### Crystals that contain titanium and their maximum zone-centre phonon frequency without LO shift, linear thermal expansion coefficient at 300 K and elastic constant C33

This table covers maximum zone-centre phonon frequency without LO shift, linear thermal expansion coefficient at 300 K and elastic constant C33 for 10 crystals that contain titanium. The numbers come from calculations. They were run in VASP with PBEsol.

| crystal | structure | max. phonon at Γ, no LO shift (cm⁻¹) | linear thermal expansion at 300 K (×10⁻⁶/K) | C33 (GPa) |
|---|---|---|---|---|
| MgTiSe3 | R-3 | 300.0 | 15 | 100 |
| TiAlCu | I4mm | 304.6 | 11 | 182 |
| TiAlAg | P6_3/mmc | 312.3 | 12 | 176 |
| TiNiRuSi2 | I-4m2 | 563.6 | 8 | 341 |
| TiAlN2 | I-42d | 644.2 | 4 | 253 |
| Ti2N | rutile | 657.7 | 5 | 457 |
| Ti2NbCN2 | I4mm | 669.2 | 6 | 611 |
| Ti2TaC2N | P-3m1 | 670.9 | 6 | 546 |
| HfTi2C3 | I4/mmm | 676.8 | 6 | 551 |
| TiSi3C4 | P3m1 | 852.9 | 2 | 450 |

MgTiSe3 has the largest linear thermal expansion coefficient at 300 K in the table, at 15 ×10⁻⁶/K. TiSi3C4 has the smallest, at 2 ×10⁻⁶/K. The maximum zone-centre phonon frequency without LO shift tends to go against the linear thermal expansion coefficient at 300 K. Crystals whose linear thermal expansion coefficient at 300 K is larger mostly have a maximum zone-centre phonon frequency without LO shift that is lower. Not every pair fits. Ti2TaC2N has the larger linear thermal expansion coefficient at 300 K, 6 ×10⁻⁶/K compared with 4 ×10⁻⁶/K for TiAlN2. Its maximum zone-centre phonon frequency without LO shift, 670.9 cm⁻¹, is higher than the 644.2 cm⁻¹ of TiAlN2. HfTi2C3 and Ti2N break the tendency too. HfTi2C3 has the larger linear thermal expansion coefficient at 300 K, with 6 ×10⁻⁶/K against 5 ×10⁻⁶/K. Yet its maximum zone-centre phonon frequency without LO shift is higher. It is 676.8 cm⁻¹, against 657.7 cm⁻¹ for Ti2N. 4 of the crystals contain carbon. Their mean linear thermal expansion coefficient at 300 K is 5 ×10⁻⁶/K. For the others it is 9 ×10⁻⁶/K.